**Crystals of space group I-42d compared by band gaps**

We calculated the band gaps of 7 crystals of space group I-42d with r2SCANh, using VASP 6.6.1, and collected the results in the table below. All calculations start from structures relaxed with HSE06. The mean atomic mass column is derived from the formula alone and is not part of the computed results.

```json
[
  {"crystal": "SiO2", "band gap (eV)": 7.30, "mean atomic mass (u)": 20},
  {"crystal": "GeO2", "band gap (eV)": 5.51, "mean atomic mass (u)": 35},
  {"crystal": "CuBSe2", "band gap (eV)": 2.32, "mean atomic mass (u)": 58},
  {"crystal": "AlAgSe2", "band gap (eV)": 2.38, "mean atomic mass (u)": 73},
  {"crystal": "MgPbP2", "band gap (eV)": 1.23, "mean atomic mass (u)": 73},
  {"crystal": "GeSe2", "band gap (eV)": 2.61, "mean atomic mass (u)": 77},
  {"crystal": "InAgSe2", "band gap (eV)": 0.99, "mean atomic mass (u)": 95}
]
```

As a rule of thumb for this table, the larger the band gap, the lower the mean atomic mass, although the trend is not strict. The trend does not hold for GeSe2 and CuBSe2. The band gap is 2.61 eV for GeSe2 and 2.32 eV for CuBSe2, while the mean atomic mass is 77 u for GeSe2, which is higher than the 58 u of CuBSe2. The 4 crystals that contain selenium have a mean band gap of 2.07 eV, compared with 4.68 eV for the others.